PW91 calculations with GPAW were performed for 10 crystals of space group P-6m2, and the resulting densities of states near the Fermi level are given in the table. Structural relaxation was performed separately, using PBEsol, before the properties were computed. The mean atomic mass is not a calculated result but follows directly from the chemical formula.

\begin{tabular}{lrr}
\hline
crystal & mean atomic mass (u) & DOS within 0.2 eV of the Fermi level (states/eV per atom) \\
\hline
Ca3TaAs2C & 66 & 0.553 \\
MnFe3 & 56 & 1.227 \\
TaNbCo6 & 78 & 0.912 \\
MgBC & 16 & 0.163 \\
HfTiN2 & 64 & 0.271 \\
ZrTiN2 & 42 & 0.276 \\
Co3Au3Sn2 & 126 & 1.039 \\
CrFeB4 & 25 & 0.477 \\
Ba6NaLiN2 & 88 & 0.755 \\
ZrWC2 & 75 & 0.642 \\
\hline
\end{tabular}

The upper end of the density of states near the Fermi level range is occupied by MnFe3 (1.227 states/eV per atom) and the lower end by MgBC (0.163 states/eV per atom). A broad positive correlation between density of states near the Fermi level and mean atomic mass is observed, with a higher density of states near the Fermi level mostly going together with a higher mean atomic mass.

This tendency is not followed by MnFe3 and Ba6NaLiN2. Although the density of states near the Fermi level of MnFe3 is higher (1.227 states/eV per atom against 0.755 states/eV per atom), its mean atomic mass of 56 u is lower than the 88 u of Ba6NaLiN2. Another deviation is observed for CrFeB4 relative to HfTiN2. The density of states near the Fermi level of CrFeB4 is higher, at 0.477 states/eV per atom compared with 0.271 states/eV per atom, whereas its mean atomic mass is lower, at 25 u compared with 64 u.